Using GLLB-SC in GPAW, I worked out the effective hole mass and band gap for 19 crystals of three elements, and these calculated values make up the table below. Before these calculations, the structures were relaxed using a different method, PBEsol.

| crystal | hole mass (mₑ) | band gap (eV) |
|---|---|---|
| PbIF (P4/nmm) | 1.05 | 3.5 |
| Al2GaAs3 (Imm2) | 0.23 | 2.4 |
| MgCdTe2 (P3m1) | 0.38 | 2.4 |
| Al4Sb3P (P-43m) | 0.24 | 1.7 |
| B4AsP3 (I-42m) | 0.26 | 1.8 |
| Al3BN4 (C2/m) | 1.01 | 4.6 |
| Sr2AsBr (R-3m) | 0.79 | 3.0 |
| Na3SbS3 (R3c) | 1.24 | 4.2 |
| LiHS (Pmc2_1) | 1.10 | 5.9 |
| CaSb2O6 (P-31m) | 4.56 | 5.6 |
| Ga3AsP2 (P3m1) | 0.20 | 2.1 |
| CdHgS2 (Pmn2_1) | 0.26 | 1.1 |
| HfPdSn (half-Heusler) | 0.49 | 0.4 |
| Ga3InP4 (P-43m) | 0.24 | 2.1 |
| Al4Sb3As (Cm) | 0.23 | 1.7 |
| HfSiC2 (R3m) | 1.22 | 2.4 |
| Cs2TeCl6 (Fm-3m) | 2.39 | 4.1 |
| B3AsP2 (I-4m2) | 0.27 | 1.6 |
| YScO3 (P3m1) | 1.09 | 6.7 |

Of the crystals in the table, YScO3 has the largest band gap (6.7 eV) and HfPdSn has the smallest band gap (0.4 eV). Crystals whose effective hole mass is larger mostly turn out to have a larger band gap as well. One exception concerns HfPdSn and Al2GaAs3. The effective hole mass is larger for HfPdSn (0.49 mₑ) than for Al2GaAs3 (0.23 mₑ), while the band gap of HfPdSn, at 0.4 eV, is smaller than that of Al2GaAs3, at 2.4 eV. Averaged over the 5 crystals that contain phosphorus, the band gap is 1.9 eV, compared with 3.4 eV for the rest.